Here we compare density and volume per atom for 11 crystals of two elements. The values come from calculations with PBEsol+D3(BJ), run in VASP. Mean atomic mass needs no calculation. The formula alone gives it.

```
crystal,density (g/cm³),volume per atom (Å³),mean atomic mass (u)
LaRu2 (cubic Laves),10.66,17.7,113.68
In2Au (antifluorite),10.54,22.4,142.20
NbAs (I4_1md),8.39,16.6,83.91
PbS (Cmcm),8.33,23.9,119.63
NbC (rock salt),8.10,10.8,52.46
CuI (Cmcm),7.05,22.4,95.22
HfS2 (CdI2 type),6.64,20.2,80.87
CdSe (wurtzite),5.80,27.4,95.69
AlSn (WC type),5.15,23.5,72.85
Al2Cu (I4/mcm),4.67,13.9,39.17
MgB2 (cubic Laves),2.99,8.5,15.31
```

Compare the two ends. LaRu2 shows the highest density, 10.66 g/cm³. MgB2 shows the lowest density, 2.99 g/cm³. There is a tendency here. Crystals with a higher density mostly show a higher mean atomic mass too. NbC goes against this. Its density is higher than that of CdSe, 8.10 g/cm³ against 5.80 g/cm³. Yet its mean atomic mass is lower: 52.46 u against 95.69 u. Density depends on two things: mean atomic mass and volume per atom. The atoms of CdSe are heavier than those of NbC. They also take up more room, 27.4 Å³ against 10.8 Å³. That makes CdSe the less dense crystal.